**A table of films that contain indium with their mean nearest-neighbour distance, work function and surface energy**

Calculations with PBE in VASP supply the mean nearest-neighbour distance, work function and surface energy of 10 films that contain indium, and these values make up the table below.

```json
[
  {"crystal": "ScAl2InN4(11-20)", "crystal structure": "R-3m", "film": "4.6 Å", "mean nearest-neighbour distance (Å)": 2.0378, "work function (eV)": 4.5, "surface energy (J/m²)": 2.301},
  {"crystal": "GaInN2(11-20)", "crystal structure": "R-3m", "film": "7.9 Å", "mean nearest-neighbour distance (Å)": 2.1110, "work function (eV)": 4.5, "surface energy (J/m²)": 1.384},
  {"crystal": "ScInCu2(110)", "crystal structure": "Heusler", "film": "9.1 Å", "mean nearest-neighbour distance (Å)": 2.7529, "work function (eV)": 4.0, "surface energy (J/m²)": 1.271},
  {"crystal": "InNiCu(11-20)", "crystal structure": "P3m1", "film": "4.3 Å", "mean nearest-neighbour distance (Å)": 2.5849, "work function (eV)": 4.4, "surface energy (J/m²)": 0.966},
  {"crystal": "LiInCdNi(110)", "crystal structure": "F-43m", "film": "6.8 Å", "mean nearest-neighbour distance (Å)": 2.7219, "work function (eV)": 4.0, "surface energy (J/m²)": 0.823},
  {"crystal": "SrIn2P2(11-20)", "crystal structure": "P6_3/mmc", "film": "6.2 Å", "mean nearest-neighbour distance (Å)": 2.6293, "work function (eV)": 4.0, "surface energy (J/m²)": 0.765},
  {"crystal": "InS(010)", "crystal structure": "Pnnm", "film": "21.4 Å", "mean nearest-neighbour distance (Å)": 2.5635, "work function (eV)": 4.4, "surface energy (J/m²)": 0.746},
  {"crystal": "InAg3(11-20)", "crystal structure": "P-6m2", "film": "7.7 Å", "mean nearest-neighbour distance (Å)": 2.8598, "work function (eV)": 4.1, "surface energy (J/m²)": 0.542},
  {"crystal": "Al5In2(11-20)", "crystal structure": "R-3m", "film": "7.7 Å", "mean nearest-neighbour distance (Å)": 2.8219, "work function (eV)": 3.8, "surface energy (J/m²)": 0.484},
  {"crystal": "InCd3(10-10)", "crystal structure": "R-3m", "film": "4.8 Å", "mean nearest-neighbour distance (Å)": 3.0666, "work function (eV)": 3.9, "surface energy (J/m²)": 0.394}
]
```

On the whole, crystals with a larger work function have a smaller mean nearest-neighbour distance. One exception is InAg3(11-20). Its work function of 4.1 eV exceeds the 4.0 eV of ScInCu2(110), while its mean nearest-neighbour distance, at 2.8598 Å, is larger than that of ScInCu2(110), at 2.7529 Å.